### Crystals of space group R-3m that contain nitrogen: calculated volume per atom and elastic constant C11

Here I collect 9 crystals of space group R-3m that contain nitrogen and give their volume per atom and elastic constant C11, each calculated with r2SCAN using the unnamed plane-wave code.

| crystal | volume per atom (Å³) | C11 (GPa) |
|---|---|---|
| Mg2Ni3N | 11.47 | 240 |
| Y3AlN4 | 13.05 | 310 |
| Y2ScGaN4 | 12.48 | 334 |
| Y2ScInN4 | 13.30 | 352 |
| Sc3InN4 | 11.69 | 420 |
| Sc3GaN4 | 10.87 | 431 |
| InAlN2 | 10.42 | 431 |
| Sc3AlN4 | 10.60 | 450 |
| Ti3AlN4 | 9.22 | 549 |

On the whole, the elastic constant C11 is lower where the volume per atom is larger, though not in every case. Compare Y2ScInN4 with Mg2Ni3N. Although Y2ScInN4 has the larger volume per atom, 13.30 Å³ against 11.47 Å³, its elastic constant C11 of 352 GPa is higher than that of Mg2Ni3N, 240 GPa. The series Sc3AlN4 450 GPa, Sc3GaN4 431 GPa, Sc3InN4 420 GPa differs in a single element, taken from successive rows of one group, and the elastic constant C11 shrinks from each member to the next. I find the highest elastic constant C11 for Ti3AlN4, 549 GPa, and the lowest for Mg2Ni3N, 240 GPa. If I take the 3 crystals that contain yttrium, their elastic constants C11 average 332 GPa. For the rest of the table the average is 420 GPa.